The table lists 8 crystals that contain zinc together with their longitudinal speed of sound and Poisson's ratio. All values were calculated with CHGNet 0.3.0 in the chgnet package.

| crystal | longitudinal speed of sound (km/s) | Poisson's ratio |
|---|---|---|
| ZnAl2O4 (spinel) | 7.9 | 0.33 |
| TiZnNi3SiO8 (R3m) | 6.2 | 0.35 |
| ZnGeN2 (P3m1) | 5.4 | 0.34 |
| ZnFeNiO4 (Imma) | 5.2 | 0.34 |
| Zn2CdO3 (Cmc2_1) | 5.0 | 0.39 |
| ZnCdNi4O8 (I-4m2) | 5.0 | 0.38 |
| ZnS (wurtzite) | 4.9 | 0.35 |
| ZnAg3 (Cu3Au type) | 3.4 | 0.42 |

The Poisson's ratio and the longitudinal speed of sound are roughly opposed here. A higher Poisson's ratio generally comes with a lower longitudinal speed of sound. An example against the trend is TiZnNi3SiO8 compared with ZnFeNiO4. With 0.35 against 0.34, TiZnNi3SiO8 has the higher Poisson's ratio. Its longitudinal speed of sound, however, is higher: 6.2 km/s against 5.2 km/s. The highest Poisson's ratio in the table belongs to ZnAg3, at 0.42. The lowest belongs to ZnAl2O4, at 0.33.